Density and volume per atom for a set of crystals that contain ruthenium

We report the density and volume per atom of 10 crystals that contain ruthenium, calculated at the MACE-MPA-0 level with MACE. The formula alone determines the mean atomic mass listed in the table.

```
crystal         density (g/cm³)  mean atomic mass (u)  volume per atom (Å³)
PdRu (C2/m)               11.96                 103.7                14.409
Ru4Ge3Sn (R3)             10.01                  92.6                15.361
IrRu3 (P-6m2)             14.71                 123.9                13.977
Al2NiRu (P4mm)             6.89                  53.4                12.880
IrRu (WC type)            17.27                 146.6                14.102
RuWN (I-4m2)              14.17                  99.6                11.680
Co2Ru (I4/mcm)             9.44                  73.0                12.837
Co3RuSi4 (R3)              7.09                  48.8                11.422
RuMo (WC type)            10.99                  98.5                14.889
RhRu7 (P-6m2)             12.11                 101.3                13.894
```

In general, density and mean atomic mass rise together in this set. For RuWN and PdRu, the trend is reversed: 14.17 g/cm³ against 11.96 g/cm³ in density, but 99.6 u against 103.7 u in mean atomic mass, so the mean atomic mass of RuWN is lower.

The lower density of PdRu compared with RuWN, despite heavier atoms, follows from the room its atoms occupy: the volume per atom is 14.409 Å³ against 11.680 Å³. Density is mean atomic mass divided by volume per atom. Densities range from 6.89 g/cm³ for Al2NiRu to 17.27 g/cm³ for IrRu.